# Young's modulus, bulk modulus, density and band gap across crystals of space group F-43m

Here we have 13 crystals of space group F-43m, and for each one the table lists the Young's modulus, bulk modulus, density and band gap, all calculated with PBE in SIESTA.

```
crystal,Young's modulus (GPa),bulk modulus (GPa),density (g/cm³),band gap (eV)
MgZnAl4O8,242,180.56,3.93,4.3
MgZnRh4O8,139,171.22,6.47,0.8
HfZn4SnO8,128,152.61,6.77,1.0
Mg4SiSnO8,192,141.68,4.04,2.8
NiCu2Sn,72,134.55,8.97,0.0
ZrSiO4,58,103.32,2.12,5.2
LiMgPdSn,97,74.84,6.07,0.0
LiMgAuSn,48,67.17,7.61,0.0
MgZnAl4Se8,76,62.14,4.33,1.6
Li2ZnAl,96,48.31,2.94,0.0
CaLiAlAg,31,42.17,3.73,0.0
NaGaCd2,26,38.47,6.01,0.0
CsRbMnF6,15,16.49,3.72,2.7
```

Broadly, crystals with a higher Young's modulus also have a higher bulk modulus, though not every pair follows this. Not every pair fits. With 96 GPa, Li2ZnAl has a higher Young's modulus than ZrSiO4 (58 GPa), and still its bulk modulus of 48.31 GPa is lower than that of ZrSiO4, 103.32 GPa. Split the table into the 5 crystals that contain oxygen and the others, and the mean bulk modulus is 149.88 GPa for the first group and 60.52 GPa for the second. If we look down the bulk modulus column, MgZnAl4O8 has the highest bulk modulus, 180.56 GPa, while CsRbMnF6 has the lowest bulk modulus, 16.49 GPa.

These are calculations, so they do not show whether every crystal here can be made. A few exist only on paper.